Table of band gap, electron affinity and ionisation energy: films with (110) faces that contain phosphorus

The table below lists the band gap, electron affinity and ionisation energy of 11 films with (110) faces that contain phosphorus, as calculated with PBE in CP2K. The geometries were not relaxed with the method used here but beforehand with PBEsol.

```
crystal	crystal structure	film	band gap (eV)	electron affinity (eV)	ionisation energy (eV)
Mg2P2O7(110)	C2/m	10.0 Å	4.87	2.4	7.318
GaAlP2(110)	I-42d	3.9 Å	2.07	3.8	5.859
Al5As2P3(110)	–	10 Å, As at the surface	0.84	4.7	5.533
BP(110)	zinc blende	16.0 Å	0.41	5.1	5.466
GaInP2(110)	I-42d	8.0 Å	1.33	4.0	5.359
GaP(110)	zinc blende	11.6 Å	1.10	4.2	5.353
AlGaInP3(110)	C222_1	15.9 Å	0.73	4.5	5.219
InP(110)	zinc blende	6.2 Å	0.60	4.6	5.209
In3As2P(110)	–	13 Å, P at the surface	0.59	4.4	4.974
Al5P3N2(110)	–	10 Å, N at the surface	0.22	4.6	4.793
SrCaPBr(110)	P4/mmm	12.3 Å	0.76	2.6	3.342
```

- Crystals with a larger electron affinity mostly have a smaller band gap.
- The tendency has exceptions. One is Al5As2P3(110), which has a larger electron affinity than In3As2P(110) (4.7 eV against 4.4 eV) but a band gap of 0.84 eV, larger than the 0.59 eV of In3As2P(110).
- Looking down the column for electron affinity, we find the largest value for BP(110) (5.1 eV) and the smallest for Mg2P2O7(110) (2.4 eV).